Below, the defect formation energy and gap between filled and empty levels are listed for 8 point defects in crystals that contain antimony. These values were obtained from calculations with PBE+D3(BJ) in VASP 6.6.1.

| crystal | crystal structure | defect | defect formation energy (eV) | gap between filled and empty levels (eV) |
|---|---|---|---|---|
| BiSbTe3 | R3m | Sb-on-Bi antisite, cell of 35 atoms | 0.3 | 0.05 |
| Bi3Sb3Te8Se | Cm | Sb-on-Bi antisite (site 2 of 3), cell of 30 atoms | 0.3 | 0.10 |
| Sb2Te3 | R-3m | Sb-on-Te antisite (3-fold site), cell of 35 atoms | 0.9 | 0.00 |
| Sb4Te3Se3 | C2/m | Sb vacancy (next to 2 Se and 4 Te), cell of 29 atoms | 1.5 | 0.00 |
| BiSbN2F2 | C2/c | Bi-on-Sb antisite, cell of 24 atoms | 1.8 | 1.08 |
| BiSb3Te5Se | Cm | Sb interstitial, cell of 31 atoms | 2.0 | 0.00 |
| Sb2S3 | C2/m | S-on-Sb antisite (3-fold site), cell of 30 atoms | 2.0 | 0.19 |
| BiSb3Te4Se2 | R3m | Sb vacancy (site 3 of 3), cell of 29 atoms | 2.2 | 0.00 |

When the crystals are compared by defect formation energy and by gap between filled and empty levels, no clear connection between the two is found.